Listed here are 6 crystals that contain gallium, each with its volume per atom, minimum direct gap, elastic constant C44 and formation energy as calculated in VASP at the rev-vdW-DF2 level.

```
crystal              volume per atom (Å³)  minimum direct gap (eV)  C44 (GPa)  formation energy (eV/atom)
GaBP2 (P-6m2)                      20.438                     0.97        4.5                      0.4642
GaP (P-6m2)                        23.298                     0.79        7.4                      0.0408
Mg2Ga2Te2S3 (P-3m1)                24.084                     1.77       14.8                     −0.9480
GaInSe2 (R3m)                      27.229                     0.20       10.0                     −0.4999
Ga2TeSe (P6_3mc)                   27.894                     0.34        8.3                     −0.4185
GaTe (P-6m2)                       30.657                     0.33        9.7                     −0.3230
```

There is a general tendency for the elastic constant C44 to be lower in crystals whose formation energy is higher, with some exceptions. The tendency does not hold for GaTe and Ga2TeSe. Although the formation energy of GaTe is higher (−0.3230 eV/atom against −0.4185 eV/atom), its elastic constant C44 is higher than that of Ga2TeSe (9.7 GPa against 8.3 GPa). Looking at the elastic constant C44, the values span from 4.5 GPa for GaBP2 to 14.8 GPa for Mg2Ga2Te2S3. The 3 crystals that contain tellurium have a mean elastic constant C44 of 10.9 GPa, while the others average 7.3 GPa.